The table below lists band gap and mean nearest-neighbour distance for 15 crystals that contain sulfur, all calculated with WC in Quantum ESPRESSO.

| crystal | band gap (eV) | mean nearest-neighbour distance (Å) |
|---|---|---|
| GeS2 (I-42d) | 2.3 | 2.23 |
| LiZnAgS2 (I-4m2) | 0.4 | 2.50 |
| CdZnS2 (Pmn2_1) | 1.3 | 2.37 |
| HgS (rock salt) | 0.0 | 2.73 |
| NaSbS2 (P4/mmm) | 0.0 | 2.69 |
| Cd3HgS4 (Pm-3m) | 0.0 | 2.71 |
| SiS2 (Pa-3) | 0.0 | 2.33 |
| La3Te2S (I4/mmm) | 0.0 | 2.97 |
| CdHgSeS (P3m1) | 0.0 | 2.56 |
| Pb2TeS (P4/mmm) | 0.0 | 3.10 |
| ZrTiS4 (P-4m2) | 0.2 | 2.47 |
| Cd3TeS2 (P3m1) | 0.0 | 2.57 |
| NaLiZnS2 (I-4m2) | 2.0 | 2.54 |
| Zn6TeSe3S2 (P3m1) | 0.2 | 2.40 |
| GeBiSbS4 (I-4m2) | 0.0 | 2.70 |

Crystals with a larger mean nearest-neighbour distance tend to have a smaller band gap. Compared with SiS2, NaLiZnS2 has a larger mean nearest-neighbour distance, 2.54 Å against 2.33 Å. Even so, its band gap of 2.0 eV is larger than that of SiS2, 0.0 eV. Similar mean nearest-neighbour distance does not imply similar band gap: CdZnS2 (2.37 Å, 1.3 eV) and Zn6TeSe3S2 (2.40 Å, 0.2 eV) show this. Between GeS2, at 2.23 Å, and Pb2TeS, at 3.10 Å, lie all other mean nearest-neighbour distances of the table.